Computed ionisation energy, electron affinity and band gap of selected films with (11-20) faces that contain phosphorus

This table collects calculated ionisation energy, electron affinity and band gap for 9 films with (11-20) faces that contain phosphorus, obtained with HSE06 in VASP. The calculations used crystal structures that had been relaxed beforehand with PBEsol.

\begin{tabular}{lrrrrr}
\hline
crystal & crystal structure & film & ionisation energy (eV) & electron affinity (eV) & band gap (eV) \\
\hline
Al2SbP(11-20) & R3m & 4.1 Å & 6.013 & 3.465 & 2.55 \\
Al4AsP3(11-20) & R3m & 9.8 Å & 6.052 & 4.495 & 1.56 \\
AlBP2(11-20) & R3m & 8.8 Å & 5.524 & 4.348 & 1.18 \\
Ga2InAs2P(11-20) & P3m1 & 6.1 Å & 5.530 & 4.555 & 0.98 \\
Cd2Si2SbP3(11-20) & – & 8 Å, Sb at the surface & 5.170 & 4.214 & 0.96 \\
GaTlAsP(11-20) & R3m & 6.2 Å & 5.351 & 4.397 & 0.95 \\
AlGaPN(11-20) & P3m1 & 5.3 Å & 5.967 & 3.965 & 2.00 \\
In20Sb2As3P15(11-20) & – & 10 Å, Sb at the surface & 5.429 & 3.900 & 1.53 \\
Al3In2P5(11-20) & R3m & 4.0 Å & 6.217 & 3.461 & 2.76 \\
\hline
\end{tabular}

As a tendency, the band gap decreases as the electron affinity increases, so crystals with a larger electron affinity mostly show a smaller band gap. The tendency does not hold for Al4AsP3(11-20) and Cd2Si2SbP3(11-20). Although the electron affinity of Al4AsP3(11-20) is larger (4.495 eV against 4.214 eV), its band gap is larger (1.56 eV against 0.96 eV). On average, the electron affinity is 4.337 eV for the 4 crystals that contain arsenic and 3.891 eV for the rest.